This screening covers 14 crystals of three elements. For each crystal, the density of states near the Fermi level and Fermi velocity were computed at the PBEsol+D3 level using GPAW. The crystal structures were relaxed beforehand with PBE.

```
crystal  structure  DOS within 0.2 eV of the Fermi level (states/eV per atom)  mean Fermi velocity (×10⁵ m/s)
LaHgTe2       R-3m                                                      0.665                             3.3
AlInBi2       Pmmm                                                      0.444                             9.7
InAlSb2       Pmm2                                                      0.424                             9.5
GePb2C        P3m1                                                      0.421                             4.0
Zn2PbBi         Pm                                                      0.414                             9.4
InCuO2        P4mm                                                      0.360                             5.0
Cu2NF        P-4m2                                                      0.334                             3.5
Cd2BiCl       R-3m                                                      0.332                             6.8
Cu2AgSn     P4/mmm                                                      0.306                            10.8
AlCu2Ag       Cmmm                                                      0.287                             9.7
GeSn2C        P3m1                                                      0.233                             4.0
Si2GeC        P3m1                                                      0.232                             5.1
InAgO2      P4/mmm                                                      0.219                             8.6
Cd2AsCl       R-3m                                                      0.212                             5.8
```

The density of states near the Fermi level of LaHgTe2 is the highest in this set, at 0.665 states/eV per atom. At the other end, Cd2AsCl has a density of states near the Fermi level of 0.212 states/eV per atom. Density of states near the Fermi level and Fermi velocity show no clear relation in this table. Cu2NF and Cd2BiCl have nearly the same density of states near the Fermi level, at 0.334 states/eV per atom and 0.332 states/eV per atom. Their Fermi velocities differ clearly, at 3.5 ×10⁵ m/s and 6.8 ×10⁵ m/s.